**Memo on minimum direct gap and ionisation energy of films that contain rubidium**

This memo covers 6 films that contain rubidium. For each one the table gives the minimum direct gap and ionisation energy, calculated with PBE in CP2K. The geometries come from an earlier relaxation with r2SCAN.

```
crystal	crystal structure	film	minimum direct gap (eV)	ionisation energy (eV)
Rb2PtC2(11-20)	P-3m1	11.0 Å	0.810	1.9
Rb2PdC2(11-20)	P-3m1	10.7 Å	1.312	2.3
Rb2Se(110)	antifluorite	5.7 Å	1.628	3.1
RbBr(110)	rock salt	14.9 Å	3.691	5.4
RbCl(001)	rock salt	13.4 Å	4.800	6.0
Rb2SiF6(110)	Fm-3m	6.1 Å	6.569	8.0
```

Ordered by minimum direct gap, the crystals fall in exactly the same sequence as when ordered by ionisation energy. The minimum direct gap ranges from 0.810 eV for Rb2PtC2(11-20) to 6.569 eV for Rb2SiF6(110).